Maximum zone-centre phonon frequency without LO shift, minimum optical phonon frequency and mean nearest-neighbour distance in crystals of four elements

The following table contains calculated maximum zone-centre phonon frequency without LO shift, minimum optical phonon frequency and mean nearest-neighbour distance for 7 crystals of four elements. The calculations used PBEsol as implemented in VASP 6.6.1.

| crystal | structure | max. phonon at Γ, no LO shift (cm⁻¹) | min. optical phonon at Γ (cm⁻¹) | mean nearest-neighbour distance (Å) |
|---|---|---|---|---|
| BaBiIO2 | Cmcm | 514 | 55.3 | 2.57 |
| Al2Ga2InN5 | R3m | 804 | 68.5 | 1.93 |
| Ba2ZrGeO6 | Fm-3m | 749 | 127.0 | 2.13 |
| Cs2NaBiF6 | Fm-3m | 450 | 38.5 | 2.46 |
| CsSr2AsCl2 | P-6m2 | 184 | 34.0 | 3.17 |
| B5SbAs2P2 | I-4m2 | 746 | 116.7 | 2.04 |
| AlGaAsN | Pmm2 | 581 | 117.9 | 2.09 |

The mean nearest-neighbour distance ranges from 1.93 Å for Al2Ga2InN5 to 3.17 Å for CsSr2AsCl2. Crystals with a higher maximum zone-centre phonon frequency without LO shift generally have a smaller mean nearest-neighbour distance. BaBiIO2 departs from this tendency: its maximum zone-centre phonon frequency without LO shift is higher than that of Cs2NaBiF6 (514 cm⁻¹ against 450 cm⁻¹), yet its mean nearest-neighbour distance is larger (2.57 Å against 2.46 Å). It cannot be inferred from these calculations that all of the crystals are obtainable in practice, and some have so far been proposed only theoretically.